**The density of states near the Fermi level and distance to the site's neighbours of point defects in crystals that contain titanium from calculation**

For 16 point defects in crystals that contain titanium, the density of states near the Fermi level and distance to the site's neighbours listed in the table are results of calculations carried out with the unnamed code at the r2SCAN level.

| crystal | crystal structure | defect | DOS within 0.4 eV of the Fermi level (states/eV per atom) | mean distance to neighbours (Å) |
|---|---|---|---|---|
| TiNbAl6 | C2/m | In-doped, cell of 24 atoms | 0.303 | 2.8766 |
| ZrTiSi2Ge2 | C2 | As-doped, cell of 36 atoms | 0.313 | 2.9886 |
| Ti3WSi2Ge2 | Pm | Zn-doped, cell of 32 atoms | 0.572 | 2.7706 |
| TiTa2CN2 | Pm | 16.7% B | 0.380 | 2.2265 |
| TiAu2 | I4/mmm | Ag-doped, cell of 27 atoms | 0.511 | 2.8323 |
| ThTiB4 | Cmmm | La-doped, cell of 24 atoms | 0.345 | 2.9369 |
| TiTaSi4 | Amm2 | 12.5% Ge | 0.390 | 2.6130 |
| Ti2InN | P6_3/mmc | B-doped, cell of 32 atoms | 0.499 | 2.1490 |
| HfTi3C2N2 | Pm | V-doped, cell of 32 atoms | 0.317 | 2.1335 |
| Ti3WC4 | R-3m | Ta-doped, cell of 32 atoms | 0.280 | 2.1835 |
| Ti5Al2C3 | R-3m | Ga-doped, cell of 40 atoms | 0.326 | 2.9687 |
| TiNi | P2_1/m | 12.5% Ag, −1.5% biaxial strain in the (010) plane | 0.830 | 2.7005 |
| Ti2AlN | P6_3/mmc | 12.5% Si | 0.418 | 2.8682 |
| Ti3In3Ir2 | P-62m | Nb-doped, cell of 24 atoms | 0.472 | 2.9244 |
| Ti6CN5 | C2/m | 10% O | 0.381 | 2.1923 |
| Zr2HfTiSi4 | Pm | 12.5% Ta | 0.313 | 2.7141 |

Within this table, the density of states near the Fermi level and the distance to the site's neighbours show no clear relation to each other.